The minimum direct gap and effective hole mass of crystals of space group P3m1 that contain nitrogen

My calculations with PBE in FLEUR gave the minimum direct gap and effective hole mass of the 11 crystals of space group P3m1 that contain nitrogen shown in the table. The crystal structures used here had already been relaxed with PBEsol. Unlike the other columns, the mean atomic mass comes from the formula and not from the calculations.

| crystal | minimum direct gap (eV) | hole mass (mₑ) | mean atomic mass (u) |
|---|---|---|---|
| ScAl2N3 | 3.091 | 1.784 | 23 |
| ScAl3N4 | 3.072 | 1.362 | 23 |
| LuAl3N4 | 2.957 | 0.977 | 39 |
| Sc2AlGaN4 | 2.868 | 3.358 | 30 |
| ScGaInN3 | 1.797 | 0.680 | 45 |
| YScGaN3 | 1.795 | 0.653 | 41 |
| ScInBN3 | 1.548 | 0.643 | 35 |
| YGa2N3 | 1.495 | 1.054 | 45 |
| Y3Sc2GaN6 | 0.920 | 0.571 | 43 |
| ZnSiN2 | 0.782 | 0.651 | 30 |
| Ga2InN3 | 0.507 | 0.234 | 49 |

- As far as I can see, the effective hole mass tends to be larger where the minimum direct gap is larger, with some exceptions.
- For ScAl3N4 and Sc2AlGaN4, the relation is reversed. The minimum direct gap of ScAl3N4 is larger (3.072 eV against 2.868 eV), but its effective hole mass is smaller (1.362 mₑ against 3.358 mₑ).
- The mean minimum direct gap is 2.997 eV among the 4 crystals that contain aluminium and 1.263 eV among those that do not.